### Calculated values of band gap, ionisation energy and electron affinity for films with (010) faces

For 10 films with (010) faces, the band gap, ionisation energy and electron affinity were calculated with PBE, using Quantum ESPRESSO. The results are collected in the following table.

```
crystal          crystal structure                    film  band gap (eV)  ionisation energy (eV)  electron affinity (eV)
ZnHg2Te3(010)                 Imm2                  13.8 Å           0.52                    4.99                     4.5
AlGa2Sb2As(010)                  –  9 Å, As at the surface           0.75                    4.66                     3.9
InSbTe3(010)                    Cc                  12.2 Å           0.87                    5.08                     4.2
GaIn3Sb4(010)                   Cm                   4.6 Å           1.00                    4.81                     3.8
MgZnO2(010)                   C2/m                   6.1 Å           1.04                    4.96                     3.9
Sb4Te3S3(010)                 C2/m                   8.2 Å           1.27                    5.15                     3.9
RbKLa2Te4(010)                C2/m                   7.1 Å           1.28                    4.10                     2.8
LaLuO3(010)                 P2_1/m                   5.6 Å           2.46                    3.88                     1.4
ZnSiN2(010)                 Pna2_1                  15.8 Å           2.52                    6.07                     3.5
AlH3(010)                     Pnnm                   3.7 Å           3.27                    6.21                     2.9
```

Where the band gap was larger, the electron affinity was mostly smaller. This did not hold for Sb4Te3S3(010) and GaIn3Sb4(010). The band gap of Sb4Te3S3(010) was larger (1.27 eV against 1.00 eV), while its electron affinity was larger (3.9 eV against 3.8 eV). Splitting the table into the 4 crystals that contain antimony and the rest gave mean values of the electron affinity of 4.0 eV and 3.2 eV, respectively.